For 13 crystals of space group Cm that contain antimony, the table gives the band gaps as calculated in GPAW at the rSCAN level. These calculations start from structures relaxed with PBEsol. No calculation is needed for the mean atomic mass, since the formula determines it.

| crystal | band gap (eV) | mean atomic mass (u) |
|---|---|---|
| In3SbAsP | 0.17 | 95 |
| GaIn2SbAs2 | 0.00 | 95 |
| AlGa3SbAs3 | 0.81 | 73 |
| Al3Ga3SbAs3P2 | 1.42 | 58 |
| GaIn5Sb3As3 | 0.00 | 103 |
| AlGaInSb3 | 0.75 | 96 |
| GaInSb2 | 0.00 | 107 |
| Ga4Sb2AsP | 0.63 | 79 |
| Al2Ga2SbAsP2 | 0.90 | 57 |
| Ga6SbAs5 | 0.36 | 76 |
| Ga4SbAs2P | 0.40 | 73 |
| Ga4SbAsP2 | 0.45 | 67 |
| Ge4Sb2IBr | 0.00 | 93 |

GaIn2SbAs2 and AlGaInSb3 share almost the same mean atomic mass (95 u and 96 u). The band gap still differs clearly, 0.00 eV for GaIn2SbAs2 against 0.75 eV for AlGaInSb3. There is a tendency for the band gap to be smaller when the mean atomic mass is higher. AlGaInSb3 and Ga6SbAs5 run counter to this tendency. The mean atomic mass of AlGaInSb3 (96 u) exceeds that of Ga6SbAs5 (76 u), whereas the band gap of AlGaInSb3 (0.75 eV) is larger than that of Ga6SbAs5 (0.36 eV).